**Comparison of net spin moment per atom, density and mean nearest-neighbour distance across crystals that contain germanium**

This table collects the net spin moment per atom, density and mean nearest-neighbour distance of 8 crystals that contain germanium. The values come from PBEsol calculations carried out in the unnamed plane-wave code.

```json
[
  {"crystal": "Mn2ZnCoGe2", "structure": "P-6m2", "net moment per atom (μB)": 0.9, "density (g/cm³)": 8.352, "mean nearest-neighbour distance (Å)": 2.43},
  {"crystal": "Al2Co9Ge", "structure": "P4/mmm", "net moment per atom (μB)": 0.9, "density (g/cm³)": 8.292, "mean nearest-neighbour distance (Å)": 2.49},
  {"crystal": "HfMn3Fe3SiGe5", "structure": "P2", "net moment per atom (μB)": 0.7, "density (g/cm³)": 8.824, "mean nearest-neighbour distance (Å)": 2.48},
  {"crystal": "Cr2GeO4F2", "structure": "Pnma", "net moment per atom (μB)": 0.7, "density (g/cm³)": 4.732, "mean nearest-neighbour distance (Å)": 1.84},
  {"crystal": "Co6SiGe2", "structure": "P-6", "net moment per atom (μB)": 0.6, "density (g/cm³)": 8.784, "mean nearest-neighbour distance (Å)": 2.35},
  {"crystal": "La2Mn3Ir3Ge4", "structure": "P2/m", "net moment per atom (μB)": 0.6, "density (g/cm³)": 10.782, "mean nearest-neighbour distance (Å)": 2.59},
  {"crystal": "MnIrGe2", "structure": "P6/mmm", "net moment per atom (μB)": 0.4, "density (g/cm³)": 10.281, "mean nearest-neighbour distance (Å)": 2.50},
  {"crystal": "Cu4SiGeO8", "structure": "I-4", "net moment per atom (μB)": 0.2, "density (g/cm³)": 4.984, "mean nearest-neighbour distance (Å)": 1.77}
]
```

Where the mean nearest-neighbour distance is larger, the density is mostly higher too. Al2Co9Ge and Co6SiGe2 depart from this. Al2Co9Ge has the larger mean nearest-neighbour distance (2.49 Å against 2.35 Å), yet its density is lower (8.292 g/cm³ against 8.784 g/cm³).